A table of volume per atom and density of states near the Fermi level for crystals of two elements

Here we have calculated the volume per atom and density of states near the Fermi level for 12 crystals of two elements, using HSE06 as the method and the unnamed code as the program, and collected the results in a table.

```
crystal   structure  volume per atom (Å³)  DOS within 0.2 eV of the Fermi level (states/eV per atom)
W3As4        I4/mmm                 15.70                                                       0.52
TiIr           Pmma                 14.94                                                       0.42
BaGa2        P6/mmm                 29.27                                                       0.46
TaCu5          C2/m                 13.04                                                       0.31
Nb4Al3       P6/mmm                 16.56                                                       0.62
AlIr7        I4/mmm                 13.95                                                       0.53
RuSe2        rutile                 19.83                                                       0.35
CoNi3    Cu3Au type                 11.07                                                       0.75
IrS2         rutile                 17.29                                                       0.71
TiCu2          Cmcm                 13.29                                                       0.18
MoGe          P2_13                 15.14                                                       0.51
Au3Pt        I4/mmm                 16.91                                                       0.25
```

If we sort the table by volume per atom, BaGa2 comes out on top with 29.27 Å³, and CoNi3 sits at the bottom with 11.07 Å³. If we compare the density of states near the Fermi level with the volume per atom, no clear pattern appears in these data.